For 8 crystals that contain aluminium, the minimum direct gap, density and effective hole mass were calculated with PBEsol, using VASP, and are listed below.

<table>
<tr><th>crystal</th><th>structure</th><th>minimum direct gap (eV)</th><th>density (g/cm³)</th><th>hole mass (mₑ)</th></tr>
<tr><td>AlAgTeS</td><td>I2_12_12_1</td><td>1.058</td><td>4.9</td><td>0.47</td></tr>
<tr><td>Al2Ga2Bi2Se9</td><td>Pbam</td><td>0.476</td><td>5.5</td><td>1.54</td></tr>
<tr><td>LiZnAlF6</td><td>P312</td><td>6.130</td><td>3.9</td><td>1.95</td></tr>
<tr><td>GaAl3N4</td><td>C2/m</td><td>2.716</td><td>4.2</td><td>0.51</td></tr>
<tr><td>Al2Ga5As6P</td><td>R3m</td><td>0.792</td><td>4.7</td><td>0.13</td></tr>
<tr><td>BaAlGaCl2O3</td><td>P-62c</td><td>3.170</td><td>4.5</td><td>0.88</td></tr>
<tr><td>Al3Ga2N5</td><td>R3m</td><td>2.826</td><td>4.5</td><td>0.56</td></tr>
<tr><td>AlBiO3</td><td>I4/mcm</td><td>1.668</td><td>8.8</td><td>1.51</td></tr>
</table>

Crystals with a higher density tend to have a smaller minimum direct gap. Compared with Al2Ga5As6P, AlBiO3 has a higher density (8.8 g/cm³ against 4.7 g/cm³) but a minimum direct gap that is larger (1.668 eV against 0.792 eV). This pair runs against the tendency. AlBiO3 shows the highest density in the table, 8.8 g/cm³. The lowest density, 3.9 g/cm³, belongs to LiZnAlF6.

These results do not establish that all listed crystals can be made, and some of them are known only on paper.